# Crystals of space group P-4m2: density and volume per atom

Table of density and volume per atom for 12 crystals of space group P-4m2. The calculations were done in GPAW with PBE. The column for mean atomic mass is just taken from the formula, no calculation involved.

| crystal | mean atomic mass (u) | density (g/cm³) | volume per atom (Å³) |
|---|---|---|---|
| TaW7 | 183.5 | 18.37 | 16.587 |
| W7Mo | 172.9 | 17.60 | 16.312 |
| Cu2Ag3Au3 | 130.2 | 13.02 | 16.610 |
| Ga4Sb3As | 89.9 | 5.25 | 28.433 |
| ZnHgS2 | 82.5 | 5.88 | 23.324 |
| Cs2Ge2Br3Cl3 | 75.7 | 3.80 | 33.062 |
| Al4Sb3As | 68.5 | 4.01 | 28.346 |
| Nb4Pd3P8 | 62.6 | 6.73 | 15.431 |
| B4Sb3As | 60.4 | 5.86 | 17.122 |
| AlGaIn2P4 | 56.3 | 3.96 | 23.570 |
| HfGeO4 | 52.5 | 8.01 | 10.889 |
| Li2Zn2AsP | 41.8 | 4.13 | 16.789 |

In most cases the crystal with the larger volume per atom has the lower density. Compare TaW7 with HfGeO4: volume per atom is 16.587 Å³ and 10.889 Å³, density is 18.37 g/cm³ and 8.01 g/cm³. So TaW7 has the larger volume per atom but the higher density. TaW7 ends up denser than HfGeO4 even with more volume per atom. This is down to atomic mass, which averages 183.5 u for TaW7 and 52.5 u for HfGeO4. Cu2Ag3Au3 and Nb4Pd3P8 are another exception: Cu2Ag3Au3 has the larger volume per atom (16.610 Å³ against 15.431 Å³), yet its density is higher than that of Nb4Pd3P8 (13.02 g/cm³ against 6.73 g/cm³). Although the atoms of Cu2Ag3Au3 take up more room than those of Nb4Pd3P8, Cu2Ag3Au3 is the denser one. Its mean atomic mass is 130.2 u compared with 62.6 u, and that more than makes up for the larger volume. In the series B4Sb3As 17.122 Å³, Al4Sb3As 28.346 Å³, Ga4Sb3As 28.433 Å³, one element moves down its group and the volume per atom increases at every step. The volume per atom runs from 10.889 Å³ for HfGeO4 up to 33.062 Å³ for Cs2Ge2Br3Cl3. The volume per atom of TaW7 (16.587 Å³) is almost that of Li2Zn2AsP (16.789 Å³), while the density is 18.37 g/cm³ for TaW7 and 4.13 g/cm³ for Li2Zn2AsP.